### Poisson's ratio, transverse speed of sound and longitudinal speed of sound of crystals of space group Immm

Here we have 14 crystals of space group Immm, and the table gives their Poisson's ratio, transverse speed of sound and longitudinal speed of sound as we calculate them with PET-OMat-S in UPET. Unlike the other columns, the mean atomic mass follows from the formula rather than from the calculations.

```
crystal     Poisson's ratio  transverse speed of sound (km/s)  longitudinal speed of sound (km/s)  mean atomic mass (u)
Ti2CrN3                0.27                              4.84                                8.61                 31.63
V2MoSnO8               0.30                              4.26                                7.90                 37.04
Fe2WB4                 0.26                              4.17                                7.33                 48.40
HfTi2N3                0.26                              4.15                                7.30                 52.71
CaMg3H8                0.30                              3.75                                6.99                 10.09
TiNbSi2                0.30                              3.60                                6.77                 49.24
Ga4InN5                0.26                              3.81                                6.67                 46.37
Zr2Hf2TiN5             0.27                              3.76                                6.67                 65.73
Zr3Hf2N5               0.27                              3.67                                6.55                 70.07
ScIn2N3                0.26                              3.69                                6.50                 52.77
Hf2TaC3                0.21                              3.75                                6.18                 95.66
Al3CoNiRh              0.36                              2.78                                5.98                 50.25
Mg5Cd2Se7              0.25                              2.74                                4.73                 64.22
KNa2Cl3                0.26                              2.35                                4.14                 31.90
```

The table shows a clear tendency. Crystals whose longitudinal speed of sound is higher mostly have a transverse speed of sound that is higher too. Compare TiNbSi2 with Hf2TaC3. With 6.77 km/s against 6.18 km/s, TiNbSi2 has the higher longitudinal speed of sound, yet its transverse speed of sound of 3.60 km/s comes out lower than the 3.75 km/s we find for Hf2TaC3. CaMg3H8 and Ga4InN5 break the pattern too: CaMg3H8 has the higher longitudinal speed of sound (6.99 km/s against 6.67 km/s), yet its transverse speed of sound is lower, 3.75 km/s against 3.81 km/s. The longitudinal speed of sound runs from 4.14 km/s for KNa2Cl3 up to 8.61 km/s for Ti2CrN3.